We calculated the band gaps of 10 crystals of space group P3m1 that contain phosphorus with PBEsol+D3, using GPAW. The results are shown in the table below. These calculations did not relax the structures themselves. The structures had already been relaxed with PBE. We should keep in mind that the mean atomic mass is not a calculated result. It is simply read off from the formula.

| crystal | band gap (eV) | mean atomic mass (u) |
|---|---|---|
| Mg2ZnAsP | 0.63 | 43.98 |
| Mg2CdAsP | 0.50 | 53.38 |
| Al4In2Sb4AsP | 0.00 | 77.54 |
| Mg2HgAsP | 0.00 | 71.02 |
| Mg2BeAsP | 1.02 | 32.70 |
| Mg2CuAsP | 0.00 | 43.61 |
| Al2PN | 0.00 | 24.74 |
| GaIn2P3 | 0.40 | 65.38 |
| Ga2PN | 0.00 | 46.11 |
| AlIn2AsP2 | 0.76 | 65.58 |

Consider the series Mg2ZnAsP 0.63 eV, Mg2CdAsP 0.50 eV, Mg2HgAsP 0.00 eV. Only one element changes here, each time to the next one down the same group, and the band gap goes down at each step. Sorting the crystals by band gap does not bring any order into the mean atomic mass. In this table, the two properties are not clearly related.